Calculated minimum direct gap and electronic permittivity of crystals of two elements

The calculations used LDA in Quantum ESPRESSO and cover 9 crystals of two elements. For each, the table gives the minimum direct gap and electronic permittivity. The crystal structures had been relaxed beforehand with a different method, PBE.

```
crystal,minimum direct gap (eV),electronic relative permittivity
Zr3N4 (I-43d),1.6,7.3
Ge3N4 (I-43d),1.6,5.9
BAs (wurtzite),2.1,9.7
AgCl (rock salt),2.7,5.4
BP (wurtzite),2.7,9.2
La2O3 (P-3m1),3.8,4.8
Y2O3 (P-3m1),4.3,4.5
LiBr (wurtzite),4.5,2.8
HfO2 (P4_2/nmc),4.7,5.0
```

The minimum direct gap mostly decreases as the electronic permittivity increases, so a higher electronic permittivity usually means a smaller minimum direct gap. A departure from this pattern appears for BP and Ge3N4. The electronic permittivity is higher for BP (9.2) than for Ge3N4 (5.9), yet the minimum direct gap is larger for BP (2.7 eV) than for Ge3N4 (1.6 eV). Another counterexample is HfO2. Although its electronic permittivity (5.0) is higher than that of Y2O3 (4.5), its minimum direct gap (4.7 eV) is larger than that of Y2O3 (4.3 eV).